Computed minimum direct gaps for crystals of three elements

With PBE in FLEUR MaX-R8.1, the minimum direct gaps were calculated for 9 crystals of three elements. The table collects the results. Before these calculations, the crystal structures had been relaxed with LDA. The column for mean atomic mass comes straight from the formula of each crystal, not from the calculations.

| crystal | minimum direct gap (eV) | mean atomic mass (u) |
|---|---|---|
| Hf3SnO8 (P-4m2) | 2.92 | 65.2 |
| LiAlO2 (R-3m) | 6.96 | 16.5 |
| ZrHfO4 (P-4m2) | 4.44 | 55.6 |
| Al3InN4 (Pm-3m) | 3.45 | 31.5 |
| LaYO3 (P3m1) | 4.44 | 55.2 |
| YNbO4 (P-4m2) | 2.18 | 41.0 |
| Mg3ZnO4 (P4/mmm) | 3.92 | 25.3 |
| Na3LiS4 (P-3m1) | 1.35 | 25.5 |
| CaBe2As2 (P-3m1) | 1.38 | 41.6 |

In this table, mean atomic mass and minimum direct gap show no clear relation. At the top end of the minimum direct gap range stands LiAlO2 with 6.96 eV. The bottom end is Na3LiS4 with 1.35 eV.